The table below collects the mean nearest-neighbour distance, elastic constant C12 and elastic constant C11 of 8 crystals of the Cu3Au type, all of which were calculated at the PW91 level with GPAW.

```
crystal  mean nearest-neighbour distance (Å)  C12 (GPa)  C11 (GPa)
PtMo3                                   2.80        217        346
NiMo3                                   2.74        216        287
YPt3                                    2.92        135        239
Al3Rh                                   2.75        101        199
YPb3                                    3.45         48         55
ScAl3                                   2.90         41        173
LuAl3                                   2.96         39        159
LiAl3                                   2.85         33        121
```

Taken together, the entries show the elastic constant C11 falling as the mean nearest-neighbour distance grows in most cases, so that a larger mean nearest-neighbour distance mostly goes with a lower elastic constant C11. A counterexample is provided by YPt3, whose mean nearest-neighbour distance is larger than that of LiAl3 (2.92 Å against 2.85 Å) while its elastic constant C11 is higher (239 GPa against 121 GPa). The mean nearest-neighbour distance spans the range from 2.74 Å for NiMo3 to 3.45 Å for YPb3.